Calculations with HSE06@PBE in GPAW gave the ionisation energy and electron affinity shown here. The set covers 10 films with (010) faces that contain oxygen. Structures come from an earlier relaxation with PBEsol.

```
crystal       crystal structure    film  ionisation energy (eV)  electron affinity (eV)
HfO2(010)              P2_12_12   5.1 Å                     5.2                     1.6
Ge2PNO(010)                  Cc   9.3 Å                     6.2                     4.1
LaSbO4(010)                Pbcn  19.4 Å                     6.5                     2.1
Li2HfO3(010)               C2/c   8.9 Å                     6.8                     1.9
MgZnO2(010)              Pmc2_1   5.6 Å                     6.9                     3.1
HfWN2O2(010)                 Pc  15.1 Å                     7.2                     4.3
LiHC2O2(010)                P-1   4.7 Å                     7.2                     2.9
Ge2N2O(010)              Cmc2_1   5.8 Å                     7.3                     4.5
TaNbO5(010)                  Cm   9.6 Å                     7.3                     3.3
HfSiO4(010)                Cmmm  13.0 Å                     8.5                     5.0
```

The ionisation energy is highest for HfSiO4(010) and lowest for HfO2(010). The two values are 8.5 eV and 5.2 eV. In most cases, where the electron affinity is larger, the ionisation energy is higher. Ge2PNO(010) goes against this. Its electron affinity is larger than that of LiHC2O2(010) (4.1 eV against 2.9 eV). Yet its ionisation energy is lower (6.2 eV against 7.2 eV). One more exception concerns HfWN2O2(010) and TaNbO5(010). The electron affinity is 4.3 eV for HfWN2O2(010) and 3.3 eV for TaNbO5(010), so it is larger for HfWN2O2(010). The ionisation energy is 7.2 eV for HfWN2O2(010) and 7.3 eV for TaNbO5(010). So HfWN2O2(010) has the lower ionisation energy here as well.